Listed below are 9 sheets that contain indium. For each, the band gap and mean nearest-neighbour distance were obtained by calculation with PBE in the unnamed plane-wave code.

| crystal | band gap (eV) | mean nearest-neighbour distance (Å) |
|---|---|---|
| Nb2InTlSe4S4 | 0.00 | 2.500 |
| Nb2GaInSe4S4 | 0.19 | 2.450 |
| InBiTe3 | 0.57 | 3.032 |
| In3BiTe4Se2 | 0.62 | 2.846 |
| InSnBiSe4 | 0.67 | 2.875 |
| GaInS3 | 0.92 | 2.381 |
| In2TeSe | 1.15 | 2.779 |
| In4TeSeS2 | 1.32 | 2.615 |
| InCl3 | 3.74 | 2.563 |

Of all crystals listed, InBiTe3 has the largest mean nearest-neighbour distance (3.032 Å) and GaInS3 the smallest (2.381 Å). A relation between the band gap and the mean nearest-neighbour distance is not apparent from these data.